Crystals that contain magnesium: mean nearest-neighbour distance, density and band gap

For 8 crystals that contain magnesium, mean nearest-neighbour distance, density and band gap were calculated with PBE, using the unnamed code. The table gives the results.

\begin{tabular}{lrrrr}
\hline
crystal & structure & mean nearest-neighbour distance (Å) & density (g/cm³) & band gap (eV) \\
\hline
MgScTlAg & F-43m & 3.0160 & 7.499 & 0.000 \\
MgZn3 & P6\_3/mmc & 2.7998 & 5.617 & 0.000 \\
Mg3SbAs & Pmm2 & 2.7468 & 3.320 & 0.402 \\
Mg2BrCl3 & P-6m2 & 2.4703 & 2.359 & 2.815 \\
Sr3MgNb2O9 & P-3m1 & 2.1448 & 5.190 & 2.808 \\
Mg2HgGeO4 & R3m & 2.0860 & 5.600 & 0.000 \\
MgCu6O4 & P6\_3mc & 1.9967 & 6.109 & 0.000 \\
MgZn2O3 & Pmm2 & 1.9919 & 4.581 & 1.315 \\
\hline
\end{tabular}

The table shows a tendency: a higher density goes mostly with a smaller band gap. The tendency does not always hold. For Sr3MgNb2O9, the density is higher than for Mg3SbAs (5.190 g/cm³ against 3.320 g/cm³), and still its band gap is larger (2.808 eV against 0.402 eV).